## Computed mean nearest-neighbour distance and work function of films that contain titanium

Each row of the table is one of 8 films that contain titanium. The columns hold mean nearest-neighbour distance and work function, and these were computed in the unnamed code with PBEsol.

```
crystal              crystal structure                     film  mean nearest-neighbour distance (Å)  work function (eV)
TiTaAl4(010)                      Amm2                    5.8 Å                                2.737               4.365
Ti2Ta2NbSi2Ge2(001)                  –  13 Å, Ti at the surface                                2.605               4.882
Ti3In3Ir2(10-10)                 P-62m                    6.3 Å                                2.589               4.357
Ti2Si3Ge(100)                       C2                    6.3 Å                                2.537               4.276
TiNbAl2Ru4(10-10)                 R-3m                    5.0 Å                                2.479               4.272
TiTa2Nb2N5(100)                   C2/m                   10.4 Å                                2.084               3.426
Ti3Ta2VC3(11-20)                     –    9 Å, V at the surface                                2.043               3.475
TiO(10-11)                       P-62m                    4.7 Å                                1.944               3.404
```

The mean nearest-neighbour distance is largest for TiTaAl4(010) (2.737 Å) and smallest for TiO(10-11) (1.944 Å). On the whole, a larger work function goes with a larger mean nearest-neighbour distance in this table. A few crystals may not follow this. The tendency does not hold everywhere. Take Ti2Ta2NbSi2Ge2(001) and TiTaAl4(010). The work function of Ti2Ta2NbSi2Ge2(001) is 4.882 eV and that of TiTaAl4(010) is 4.365 eV, so Ti2Ta2NbSi2Ge2(001) has the larger work function. Even so, the mean nearest-neighbour distance of Ti2Ta2NbSi2Ge2(001) is smaller than that of TiTaAl4(010), 2.605 Å compared with 2.737 Å.